## Calculated effective hole mass and effective electron mass for crystals with the rock-salt structure

For this table we calculated the effective hole mass and effective electron mass of 8 crystals with the rock-salt structure, using GLLB-SC as implemented in GPAW 26.7.0. The geometries going into these calculations come from a prior relaxation with PBE. Unlike the other columns, the mean atomic mass is worked out from the formula alone.

| crystal | mean atomic mass (u) | hole mass (mₑ) | electron mass (mₑ) |
|---|---|---|---|
| CaO | 28.0 | 1.1 | 0.6 |
| RbF | 52.2 | 3.4 | 0.5 |
| BaO | 76.7 | 1.0 | 0.5 |
| MgO | 20.2 | 0.8 | 0.4 |
| MgS | 28.2 | 0.6 | 0.4 |
| MgSe | 51.6 | 0.4 | 0.3 |
| MgTe | 76.0 | 0.4 | 0.3 |
| PbSe | 143.1 | 0.2 | 0.2 |

There is a general trend in the table for the effective hole mass to be larger where the effective electron mass is larger. An example that goes the other way: the effective electron mass of CaO (0.6 mₑ) is larger than that of RbF (0.5 mₑ), and still CaO has a smaller effective hole mass, 1.1 mₑ compared with 3.4 mₑ.

Among the crystals in the table, RbF has the largest effective hole mass at 3.4 mₑ, and PbSe has the smallest at 0.2 mₑ. The 4 crystals that contain magnesium have a mean effective hole mass of 0.6 mₑ. The others average 1.4 mₑ.